Calculated volume per atom and maximum zone-centre phonon frequency without LO shift of crystals of space group Amm2

The values in the table are not measured but calculated: volume per atom and maximum zone-centre phonon frequency without LO shift for 10 crystals of space group Amm2, obtained with PBE+D3(BJ) in the unnamed code.

```
crystal   volume per atom (Å³)  max. phonon at Γ, no LO shift (cm⁻¹)
La2I3Cl3                 31.43                                   213
CdHgH3F                  14.11                                  1889
AlB5P3N3                 12.50                                  1571
Au2ICl                   26.70                                   231
Au2IBr                   27.97                                   193
GaB5P3N3                 12.77                                  1573
CaHgH3F                  14.48                                  1400
ZnHgH3F                  12.39                                  1872
InB5P3N3                 13.21                                  1619
Au2IF                    21.26                                   258
```

The volume per atom ranges from 12.39 Å³ for ZnHgH3F up to 31.43 Å³ for La2I3Cl3. On the whole, the maximum zone-centre phonon frequency without LO shift decreases as the volume per atom increases.

Not every pair follows this. Although CdHgH3F has a larger volume per atom than AlB5P3N3 (14.11 Å³ against 12.50 Å³), its maximum zone-centre phonon frequency without LO shift is higher (1889 cm⁻¹ against 1571 cm⁻¹). If we separate the 4 crystals that contain iodine from the rest, the mean volume per atom is 26.84 Å³ for the first group and 13.24 Å³ for the second. Going down the group, the volume per atom rises at each step: Au2IF 21.26 Å³, Au2ICl 26.70 Å³, Au2IBr 27.97 Å³.